A table of Young's modulus and density of states near the Fermi level for crystals that contain selenium

This table lists the Young's modulus and density of states near the Fermi level of 6 crystals that contain selenium. The values were calculated with PBEsol in GPAW 26.7.0. The mean atomic mass is not a calculated result. It follows directly from the chemical formula.

\begin{tabular}{lrrr}
\hline
crystal & mean atomic mass (u) & Young's modulus (GPa) & DOS within 0.2 eV of the Fermi level (states/eV per atom) \\
\hline
CdSe (NiAs type) & 96 & 37.5 & 0.05 \\
Ta2SeC (Imm2) & 113 & 369.5 & 0.18 \\
MnZnSe2 (P-3m1) & 70 & 53.2 & 0.33 \\
Hg4TeSe3 (Cmmm) & 146 & 58.2 & 0.52 \\
WSe3 (ReO3 type) & 105 & 84.2 & 0.69 \\
NiSe (zinc blende) & 69 & 32.5 & 0.97 \\
\hline
\end{tabular}

The columns for Young's modulus and mean atomic mass show a trend. The mean atomic mass mostly increases as the Young's modulus increases. One exception can be seen when Ta2SeC is compared with Hg4TeSe3. Ta2SeC has the higher Young's modulus, 369.5 GPa against 58.2 GPa. But its mean atomic mass is lower, 113 u against 146 u. The table spans values of the Young's modulus from 32.5 GPa to 369.5 GPa. The top value is found for Ta2SeC. The bottom value is found for NiSe.